# Results for crystals that contain magnesium: band gaps

The following values are calculated, not measured: band gaps for 9 crystals that contain magnesium, obtained with PBEsol in GPAW. The mean atomic mass requires no calculation beyond the formula itself. One should expect PBEsol band gaps to come out smaller than measured band gaps.

| crystal | band gap (eV) | mean atomic mass (u) |
|---|---|---|
| Ca3MgO4 (P4/mmm) | 3.78 | 26 |
| Mg3ZnO4 (Pm-3m) | 2.21 | 25 |
| Mg3CdO4 (Amm2) | 1.71 | 31 |
| Mg2SiSnN4 (Aem2) | 1.46 | 31 |
| MgS2 (C2/m) | 0.90 | 29 |
| BaMg2Sb2 (P-3m1) | 0.78 | 86 |
| MgZnHgSe3 (Cm) | 0.75 | 88 |
| Mg3TeSe2 (P-3m1) | 0.47 | 60 |
| MgMn2GaNi4 (R-3m) | 0.00 | 55 |

MgMn2GaNi4 shows the smallest band gap (0.00 eV), and Ca3MgO4 the largest (3.78 eV). There is a general tendency for the band gap to be smaller in crystals whose mean atomic mass is higher, with some departures. One departure from the trend: BaMg2Sb2 has a higher mean atomic mass than MgMn2GaNi4 (86 u versus 55 u), while its band gap is larger (0.78 eV versus 0.00 eV). For the 3 crystals that contain oxygen, the band gap averages 2.57 eV. The remaining crystals average 0.73 eV.